Calculated mean nearest-neighbour distance, formation energy and density of 14 crystals that contain antimony are given below. Method: r2SCAN+rVV10. Program: the unnamed code. Mean atomic masses are taken from the formulas, not from the calculations.

| crystal | structure | mean nearest-neighbour distance (Å) | mean atomic mass (u) | formation energy (eV/atom) | density (g/cm³) |
|---|---|---|---|---|---|
| GeSb4Te7 | P-3m1 | 3.01 | 121.07 | -0.12 | 6.349 |
| CuSbS2 | Pnma | 2.32 | 62.36 | -0.38 | 5.041 |
| Ga3SbAsP | Imm2 | 2.45 | 72.80 | -0.33 | 5.142 |
| ZrTiCo2Sb2 | P-4m2 | 2.57 | 83.41 | -0.72 | 7.897 |
| Sr2CaCu2Sb2O8 | I4/mmm | 2.10 | 47.59 | -1.85 | 5.638 |
| CuSnSb | Pmn2_1 | 2.58 | 101.34 | 0.07 | 7.515 |
| SnBiSbTe4 | R3m | 3.08 | 137.12 | -0.22 | 6.835 |
| GaInSb2 | P3m1 | 2.70 | 107.02 | -0.17 | 5.634 |
| Ge2Sb2Te5 | P-3m1 | 2.98 | 114.09 | -0.09 | 6.326 |
| Ge2Sb2Te4Se | Cm | 2.77 | 108.68 | -0.06 | 6.000 |
| AlGa4In3Sb8 | Pm | 2.67 | 101.53 | -0.19 | 5.480 |
| NbSb5O6 | I4/mmm | 2.19 | 66.48 | -0.83 | 6.771 |
| Sc5SbTe7Se2 | P3m1 | 2.85 | 93.18 | -1.28 | 5.334 |
| In2B4Sb3N3 | P3m1 | 1.98 | 56.68 | 0.38 | 5.975 |

In most cases, the larger the mean nearest-neighbour distance, the higher the mean atomic mass. Against the tendency: mean nearest-neighbour distance 2.85 Å for Sc5SbTe7Se2 and 2.70 Å for GaInSb2, mean atomic mass 93.18 u and 107.02 u. The mean atomic mass of Sc5SbTe7Se2 is thus lower despite its larger mean nearest-neighbour distance. Mean nearest-neighbour distance ranges from 1.98 Å for In2B4Sb3N3 to 3.08 Å for SnBiSbTe4.